## Calculated density of states near the Fermi level and work function of films with (001) faces

For each of 14 films with (001) faces, the density of states near the Fermi level and work function were calculated with r2SCAN using GPAW and are given in the table below. The crystal structures were relaxed beforehand with a different method, PBE.

| crystal | crystal structure | film | DOS within 0.2 eV of the Fermi level (states/eV per atom) | work function (eV) |
|---|---|---|---|---|
| TiN(001) | rock salt | 10.6 Å | 0.42 | 2.81 |
| LiHg(001) | – | 8 Å, Li at the surface | 0.48 | 3.09 |
| CaSi(001) | Cmcm | 15.6 Å | 0.21 | 3.24 |
| Ta3Nb2C5(001) | – | 11 Å, Nb at the surface | 0.31 | 3.54 |
| HfP(001) | rock salt | 15.7 Å | 0.39 | 3.68 |
| Ti2Nb3C5(001) | – | 11 Å, Ti at the surface | 0.39 | 3.96 |
| Al2Ni(001) | – | 12 Å, Al at the surface | 0.44 | 4.12 |
| Al4Cu(001) | C2/m | 17.8 Å | 0.33 | 4.28 |
| WSiGe(001) | Cmcm | 7.0 Å | 0.55 | 4.39 |
| Cu2Pt(001) | Immm | 11.9 Å | 0.45 | 4.47 |
| RhGe(001) | Pnma | 9.7 Å | 0.54 | 4.60 |
| WSi2(001) | – | 12 Å, Si at the surface | 0.37 | 4.60 |
| Cu2Sb(001) | – | 12 Å, Sb at the surface | 0.37 | 4.67 |
| SiC(001) | rock salt | 4.1 Å | 0.45 | 4.69 |

No clear relation between the work function and the density of states near the Fermi level is apparent in these data. RhGe(001) and Cu2Sb(001) have nearly the same work function (4.60 eV and 4.67 eV) but clearly different densities of states near the Fermi level (0.54 states/eV per atom and 0.37 states/eV per atom).